**Elastic constant C12, maximum zone-centre phonon frequency without LO shift, density and elastic constant C11 of crystals of space group P4mm**

For 12 crystals of space group P4mm the calculated elastic constant C12, maximum zone-centre phonon frequency without LO shift, density and elastic constant C11 are given below. The calculations used MACE-MPA-0 and were run in MACE 0.3.16.

```
crystal	C12 (GPa)	max. phonon at Γ, no LO shift (cm⁻¹)	density (g/cm³)	C11 (GPa)
Th2PIO2	22	464.3	8.27	155.53
EuSnCl2O2	29	486.2	5.70	118.72
Ta4AsBr	34	150.3	11.05	142.70
Mg2ZnCdO4	80	531.4	5.43	267.75
TiAlCu2	106	292.6	6.01	157.36
Zr2Ti2SiGe	109	341.3	5.79	144.95
Al3Ni2Ag3	112	305.2	7.22	98.09
MnPdPt2	112	240.4	15.02	279.62
Al2CoCu	138	319.4	5.72	109.46
Co3Ni3Cu2	144	253.9	8.89	246.67
ZrFeBC	160	869.7	6.46	316.28
TiCu2Mo	164	254.6	8.06	156.35
```

Of all entries, MnPdPt2 shows the highest density (15.02 g/cm³) and Mg2ZnCdO4 the lowest (5.43 g/cm³). On the whole, the maximum zone-centre phonon frequency without LO shift falls as the density rises: where the density is higher, the maximum zone-centre phonon frequency without LO shift is mostly lower. Th2PIO2 and TiAlCu2 go against this tendency. Th2PIO2 has the higher density (8.27 g/cm³ against 6.01 g/cm³), yet its maximum zone-centre phonon frequency without LO shift is higher (464.3 cm⁻¹ against 292.6 cm⁻¹). A further exception is ZrFeBC compared with Al2CoCu. Although ZrFeBC has a higher density (6.46 g/cm³ versus 5.72 g/cm³), its maximum zone-centre phonon frequency without LO shift of 869.7 cm⁻¹ is higher than the 319.4 cm⁻¹ found for Al2CoCu.